**Point defects in crystals that contain vanadium: maximum atomic spin moment, outward shift of the neighbours and density of states near the Fermi level**

Below are 13 point defects in crystals that contain vanadium. For each one, the table gives maximum atomic spin moment, outward shift of the neighbours and density of states near the Fermi level. The values come from PBEsol calculations in VASP.

```
crystal    crystal structure                                                      defect  max. spin moment of an atom (μB)  mean outward shift of neighbours (Å)  DOS within 0.4 eV of the Fermi level (states/eV per atom)
VO2                 P4_2/mnm                                 O vacancy, cell of 23 atoms                               1.3                                  0.32                                                       0.57
TiVO4                P-42_1m          O vacancy (next to 2 Ti and 1 V), cell of 23 atoms                               1.4                                  0.30                                                       0.40
NbV3O8                  Cmmm                   V vacancy (site 2 of 2), cell of 23 atoms                               0.7                                  0.17                                                       0.34
Hf2NbVO8                Cmm2                   O vacancy (site 4 of 4), cell of 23 atoms                               2.1                                  0.12                                                       0.36
V2CoNiSi2                R3m  V-on-Si antisite (next to 1 Co and 3 Ni), cell of 24 atoms                               0.1                                  0.08                                                       0.57
HfTiV2O8                Cmm2            Ti-on-V antisite (site 1 of 2), cell of 24 atoms                               1.0                                  0.03                                                       0.33
VSbO4                  I-4m2          O vacancy (next to 1 Sb and 2 V), cell of 23 atoms                               1.3                                  0.03                                                       0.38
TaNbV2O8                Cmm2            Nb-on-V antisite (site 2 of 2), cell of 24 atoms                               1.8                                  0.02                                                       0.41
NbV2WO8                 Cmm2             W-on-V antisite (site 1 of 2), cell of 24 atoms                               1.5                                  0.01                                                       0.41
ScV2BrN2               P-6m2                                Br vacancy, cell of 23 atoms                               1.0                                  0.00                                                       0.77
VZn3              Cu3Au type                                Zn vacancy, cell of 31 atoms                               0.6                                 -0.03                                                       0.58
VCr2O4                spinel                                 O vacancy, cell of 27 atoms                               3.0                                 -0.07                                                       0.57
Hf2TiVO8                Cmm2            V-on-Hf antisite (site 2 of 2), cell of 24 atoms                               1.1                                 -0.09                                                       0.33
```

Outward shift of the neighbours does not tell us much about density of states near the Fermi level here. There is no clear pattern. The largest outward shift of the neighbours in the table belongs to the O vacancy in VO2. The smallest belongs to the V-on-Hf antisite in Hf2TiVO8.